Listed here are maximum zone-centre phonon frequency without LO shift, formation energy and Young's modulus for 11 crystals that contain hafnium. The values were obtained from calculations with PET-OMat-S in UPET. Values of mean atomic mass are taken from the formula and were not calculated.

```
crystal,structure,"max. phonon at Γ, no LO shift (cm⁻¹)",formation energy (eV/atom),mean atomic mass (u),Young's modulus (GPa)
HfZn3,Fm-3m,174.9,-0.066,93.66,57
HfGeSn2N4,Cm,750.9,-0.362,68.07,113
Hf3Ni4,R-3,206.8,-0.502,110.03,117
HfNbGa4,Pmmm,249.1,-0.198,91.71,133
ZrHf2NiSi4,Pm,407.1,-0.581,77.40,140
Hf4Ni7Ge6,Im-3m,256.6,-0.577,91.80,147
ZrHfMoN3,P-3m1,558.5,-1.280,67.95,248
Zr3HfN4,P4/mmm,483.6,-1.815,63.52,330
HfTiNbVN4,P2/m,628.3,-1.367,53.28,343
ZrHfTi3N5,Imm2,565.8,-1.762,48.34,362
Hf5NbCN5,P3m1,615.0,-1.556,88.95,366
```

Crystals with a higher Young's modulus mostly have a lower formation energy. Not all crystals follow this pattern. For Hf5NbCN5, the Young's modulus is 366 GPa and thus higher than the 330 GPa of Zr3HfN4, while the formation energy of Hf5NbCN5 (-1.556 eV/atom) is higher than that of Zr3HfN4 (-1.815 eV/atom). The 6 crystals that contain nitrogen have a mean Young's modulus of 294 GPa, against 119 GPa for the remaining crystals. Of the listed crystals, Hf5NbCN5 has the highest Young's modulus, at 366 GPa, and HfZn3 the lowest, at 57 GPa.